# Point defects in crystals that contain iodine: outward shift of the neighbours, maximum gap near the Fermi level and maximum shift of a host atom

Calculations with r2SCAN in VASP were carried out for 9 point defects in crystals that contain iodine. The table gives the resulting outward shift of the neighbours, maximum gap near the Fermi level and maximum shift of a host atom.

```
crystal   crystal structure                                      defect  mean outward shift of neighbours (Å)  max. gap near the Fermi level (eV)  max. shift of a host atom (Å)
Mg2AlIN2              I-4m2                 I vacancy, cell of 29 atoms                                  -0.2                                 0.6                           0.24
NaAlI4                 Pnma   I vacancy (site 1 of 3), cell of 23 atoms                                  -0.2                                 1.5                           0.21
CuI             zinc blende                Cu vacancy, cell of 31 atoms                                   0.0                                 1.9                           0.05
Sr2H3I                P-3m1                 I vacancy, cell of 23 atoms                                   0.0                                 0.4                           0.02
LiIO3                  P6_3                Li vacancy, cell of 29 atoms                                   0.1                                 3.9                           0.45
BaI2                  P-62m  Ba vacancy (site 2 of 2), cell of 26 atoms                                   0.1                                 3.8                           0.29
K4ICl3                Pm-3m  K vacancy (next to 6 Cl), cell of 31 atoms                                   0.2                                 5.5                           0.20
SrI2               fluorite                Sr vacancy, cell of 23 atoms                                   0.1                                 3.5                           0.11
Cu4I3Cl               P-43m                Cl vacancy, cell of 31 atoms                                  -0.9                                 2.0                           0.88
```

The maximum gap near the Fermi level ranges from 0.4 eV for the I vacancy in Sr2H3I to 5.5 eV for the K vacancy in K4ICl3. There is a general tendency for the maximum gap near the Fermi level to be larger in crystals whose outward shift of the neighbours is larger. The tendency does not hold for the I vacancy in Sr2H3I and the Cl vacancy in Cu4I3Cl. Although the outward shift of the neighbours of the I vacancy in Sr2H3I is larger (0.0 Å, compared with -0.9 Å), its maximum gap near the Fermi level of 0.4 eV is smaller than the 2.0 eV of the Cl vacancy in Cu4I3Cl.